This table holds calculated volume per atom and maximum zone-centre phonon frequency without LO shift for 15 crystals of four elements. I ran the calculations in the unnamed plane-wave code at the PBE level.

```
crystal,structure,volume per atom (Å³),"max. phonon at Γ, no LO shift (cm⁻¹)"
BaSrCd4Sb4,P2/m,32.4,133
AlInSbAs,R3m,29.7,294
ZnCd2HgSe4,Cm,28.3,194
MgZn3Se2S2,P3m1,22.6,363
Mg6Zn2AlN,P4/mmm,21.7,659
Lu2Sc6CN,Fm-3m,20.2,321
Ba2SrSn3O9,P4/mmm,14.3,721
K2TaSbO6,P4/mmm,13.0,769
GaInCu2O4,P-6m2,12.8,691
La2GaFeO6,R-3,12.3,642
Y2Sc3AlN6,C2/m,12.1,614
ZrTiN2O,Cc,11.8,796
MgTi2GeO6,R3,11.3,675
HfTi2VO8,Pmmm,11.1,818
Li2TaVO6,R3,10.3,874
```

Of the crystals listed, BaSrCd4Sb4 has the largest volume per atom (32.4 Å³) and Li2TaVO6 the smallest volume per atom (10.3 Å³). Crystals with a larger volume per atom mostly have a lower maximum zone-centre phonon frequency without LO shift. The tendency does not hold for Ba2SrSn3O9 and Y2Sc3AlN6. The volume per atom of Ba2SrSn3O9 is larger (14.3 Å³ against 12.1 Å³), but its maximum zone-centre phonon frequency without LO shift (721 cm⁻¹) is higher than that of Y2Sc3AlN6 (614 cm⁻¹). Averaged over the 8 crystals that contain oxygen, the volume per atom is 12.1 Å³. For the rest it is 23.9 Å³.